Below are maximum gap near the Fermi level and maximum atomic spin moment of 9 point defects in crystals that contain oxygen. All values were calculated with optB88-vdW in SIESTA. Geometries come from an earlier relaxation with r2SCAN.

```
crystal    crystal structure                        defect  max. gap near the Fermi level (eV)  max. spin moment of an atom (μB)
BaTiB2O6                 R-3    Sb-doped, cell of 40 atoms                                1.94                             0.255
La2Si2O7              P2_1/m    Cl-doped, cell of 44 atoms                                4.31                             0.280
Si3GeO8                   C2    Sb-doped, cell of 48 atoms                                2.52                             0.337
SrTiO3                I4/mcm     K-doped, cell of 40 atoms                                1.56                             0.357
ZrTiPb2O6               Pmm2                       16.7% F                                2.35                             0.832
VSeO4                 P2_1/c  Se vacancy, cell of 47 atoms                                1.19                             0.907
TiNiO3                   R-3     V-doped, cell of 40 atoms                                0.54                             1.506
Ba6Ni5O15                R32    Co-doped, cell of 26 atoms                                0.35                             1.620
LiO                 P6_3/mmc    Fe-doped, cell of 72 atoms                                0.55                             2.968
```

- Crystals with a larger maximum gap near the Fermi level mostly have a smaller maximum atomic spin moment, with some exceptions.
- One exception: the maximum gap near the Fermi level of Sb-doped Si3GeO8 is larger than that of Sb-doped BaTiB2O6, 2.52 eV against 1.94 eV, yet its maximum atomic spin moment, 0.337 μB, is larger than 0.255 μB.
- Maximum gap near the Fermi level spans from 0.35 eV for Co-doped Ba6Ni5O15 to 4.31 eV for Cl-doped La2Si2O7.